MACE 0.3.16 was used with MACE-MPA-0+D3(BJ) to calculate mean nearest-neighbour distance and density. The calculations cover 10 crystals that contain magnesium. The table below gives the results. The mean atomic mass is not a calculated result. It follows directly from the chemical formula.

| crystal | structure | mean atomic mass (u) | mean nearest-neighbour distance (Å) | density (g/cm³) |
|---|---|---|---|---|
| MgZn4O5 | C2/m | 36.6 | 2.13 | 6.2 |
| Mg3Bi2 | P-3m1 | 98.2 | 2.96 | 5.9 |
| MgCd3O4 | P-43m | 53.2 | 2.07 | 5.8 |
| Mg3Zn2Hg3S8 | C2/m | 66.4 | 2.41 | 5.5 |
| Mg2Zn3Cd3O8 | Pm | 44.4 | 2.02 | 5.4 |
| MgZn5O6 | P3m1 | 37.3 | 1.99 | 5.1 |
| Mg2ZrSnO6 | I4/m | 35.5 | 2.09 | 4.8 |
| MgZnO2 | Cm | 30.4 | 1.97 | 4.2 |
| Mg3CdO4 | P-43m | 31.2 | 2.01 | 4.0 |
| Mg5Zn3S8 | R3m | 35.9 | 2.54 | 3.6 |

- As a rule, the density is higher in crystals whose mean atomic mass is higher.
- The tendency does not hold for every pair. For Mg3Zn2Hg3S8, the mean atomic mass is higher than for MgZn4O5 (66.4 u and 36.6 u), but the density is lower (5.5 g/cm³ and 6.2 g/cm³).
- Although the atoms of Mg3Zn2Hg3S8 are heavier than those of MgZn4O5, Mg3Zn2Hg3S8 has the lower density. This follows from the larger room its atoms occupy, with a volume per atom of 20.051 Å³ against 9.839 Å³.
- Another exception is Mg5Zn3S8 compared with MgZnO2. Mg5Zn3S8 has the higher mean atomic mass, at 35.9 u against 30.4 u. Its density is nonetheless lower, at 3.6 g/cm³ against 4.2 g/cm³.
- The volume per atom of Mg5Zn3S8 is 16.553 Å³. For MgZnO2 it is 11.969 Å³. This difference makes Mg5Zn3S8 the less dense crystal, even though its atoms are heavier.
- Compare MgZn4O5 with Mg5Zn3S8. Their mean atomic mass values, 36.6 u and 35.9 u, are nearly the same. Their density values, 6.2 g/cm³ and 3.6 g/cm³, are clearly different.